The volume per atom and formation energy of crystals of two elements

For 13 crystals of two elements, the table gives the volume per atom and formation energy as PBEsol calculations in VASP yield them.

| crystal | structure | volume per atom (Å³) | formation energy (eV/atom) |
|---|---|---|---|
| TaSi2 | P6_222 | 14.32 | -0.58 |
| ZrAl3 | Cu3Au type | 16.89 | -0.48 |
| Lu2C3 | I-43d | 12.34 | -0.30 |
| Nb3Pd | Cmmm | 16.64 | -0.18 |
| Ir5Re3 | Pmm2 | 14.20 | -0.15 |
| IrMo3 | Pm-3n | 15.09 | -0.10 |
| SiGe7 | Cm | 22.35 | 0.00 |
| V2Mo | P6_3/mmc | 13.90 | 0.03 |
| TiCd | CsCl type | 17.99 | 0.05 |
| CoCu | Pmm2 | 10.85 | 0.15 |
| Ru2N | I4_1/amd | 11.07 | 0.39 |
| Ge7C5 | R3 | 13.58 | 0.54 |
| NiW2 | fluorite | 15.54 | 0.80 |

TaSi2 has the lowest formation energy of the set and NiW2 the highest, with -0.58 eV/atom and 0.80 eV/atom. In this set, the volume per atom does not follow the formation energy in any recognizable way.